Crystals that contain manganese, with calculated shear modulus, longitudinal speed of sound, mean nearest-neighbour distance and bulk modulus

This table holds calculated shear modulus, longitudinal speed of sound, mean nearest-neighbour distance and bulk modulus for 10 crystals that contain manganese. The method was MACE-MPA-0, and the program MACE.

```
crystal                shear modulus (GPa)  longitudinal speed of sound (km/s)  mean nearest-neighbour distance (Å)  bulk modulus (GPa)
MnAsPO6 (P312)                        73.0                                 7.3                                 1.80              144.17
Mn2FeC6N6 (P-31m)                     39.4                                 7.1                                 1.37               78.72
MnFe3Ni8 (C2/m)                       97.8                                 6.2                                 2.50              190.04
Mn2GaCo4Sn (R-3m)                     79.8                                 5.6                                 2.47              164.68
MnFe3 (Pmma)                          81.4                                 5.4                                 2.45              128.06
Ti2MnAl2FePt2 (P-4m2)                 60.5                                 5.0                                 2.61              168.19
Mn7Co (Cmmm)                          76.0                                 4.8                                 2.43               88.48
MnCdS2 (R-3m)                         26.2                                 4.7                                 2.66               72.84
MnFePd3Pt3 (P2/m)                     79.4                                 4.6                                 2.76              194.16
MnFePd (I4mm)                         52.5                                 4.6                                 2.62              111.02
```

As a tendency, the crystals whose bulk modulus is higher also show a higher shear modulus. An exception is found in Ti2MnAl2FePt2 and MnFe3: the bulk modulus of Ti2MnAl2FePt2 is higher (168.19 GPa against 128.06 GPa), but its shear modulus of 60.5 GPa is lower than the 81.4 GPa of MnFe3. Of all entries, MnFePd3Pt3 has the highest bulk modulus (194.16 GPa) and MnCdS2 the lowest (72.84 GPa).